The table below lists the defect formation energy and outward shift of the neighbours of 9 antimony vacancies, all calculated with SevenNet-0 in SevenNet 0.13.0.

| crystal | crystal structure | defect | defect formation energy (eV) | mean outward shift of neighbours (Å) |
|---|---|---|---|---|
| Al2SbAs | R3m | Sb vacancy, cell of 27 atoms | 2.04 | -0.389 |
| B2SbAs | P-4m2 | Sb vacancy, cell of 31 atoms | 4.10 | -0.190 |
| Al3Ga4InSb6As2 | Pm | Sb vacancy (site 6 of 6), cell of 31 atoms | 2.22 | -0.462 |
| Al2In4Sb3P3 | P3m1 | Sb vacancy (next to 3 Al and 1 In), cell of 35 atoms | 2.34 | -0.554 |
| Ga4In2Sb5As | Pm | Sb vacancy (site 2 of 5), cell of 23 atoms | 1.78 | 0.036 |
| BiSbTe2Se | – | Sb vacancy (next to 1 Se and 5 Te), sheet, cell of 19 atoms | 1.07 | -0.049 |
| Bi2Sb2Te5Se | Cm | Sb vacancy (site 2 of 2), cell of 29 atoms | 0.81 | 0.136 |
| Nb3Sb | Pm-3n | Sb vacancy, cell of 31 atoms | 2.13 | -0.012 |
| Al3Ga2Sb5 | R3m | Sb vacancy (site 1 of 5), cell of 29 atoms | 1.72 | 0.017 |

Of all the crystals here, the Sb vacancy in Bi2Sb2Te5Se has the largest outward shift of the neighbours, at 0.136 Å, and the Sb vacancy in Al2In4Sb3P3 the smallest outward shift of the neighbours, at -0.554 Å. Where the defect formation energy is higher, the outward shift of the neighbours is usually smaller. The comparison of the Sb vacancy in B2SbAs with the Sb vacancy in Al3Ga4InSb6As2 goes against the trend. With 4.10 eV to 2.22 eV, the Sb vacancy in B2SbAs has the higher defect formation energy, but with -0.190 Å to -0.462 Å, its outward shift of the neighbours is the larger of the two. The 4 crystals that contain aluminium have a mean outward shift of the neighbours of -0.347 Å, against -0.016 Å for the rest.